# Fermi velocity and density of states near the Fermi level in a set of crystals that contain antimony

This entry holds the Fermi velocity and density of states near the Fermi level of 7 crystals that contain antimony, as calculated with PBEsol in GPAW 26.7.0. The mean atomic mass is fixed by the formula and is not an output of the calculations.

| crystal | structure | mean atomic mass (u) | mean Fermi velocity (×10⁵ m/s) | DOS within 0.2 eV of the Fermi level (states/eV per atom) |
|---|---|---|---|---|
| Zr2GaSb | Amm2 | 93 | 3.96 | 0.335 |
| CuPtSb2 | P-3m1 | 126 | 7.71 | 0.349 |
| HfNi2Sb | Heusler | 104 | 6.43 | 0.351 |
| YGaSbP | Pmm2 | 78 | 3.95 | 0.358 |
| AgSbS2 | Pmmm | 73 | 5.48 | 0.512 |
| PbSb | WC type | 164 | 11.31 | 0.548 |
| NbGe2Sb | R3m | 90 | 3.63 | 0.563 |

There is no clear link between Fermi velocity and density of states near the Fermi level in this set. The highest density of states near the Fermi level in the table belongs to NbGe2Sb (0.563 states/eV per atom), the lowest to Zr2GaSb (0.335 states/eV per atom).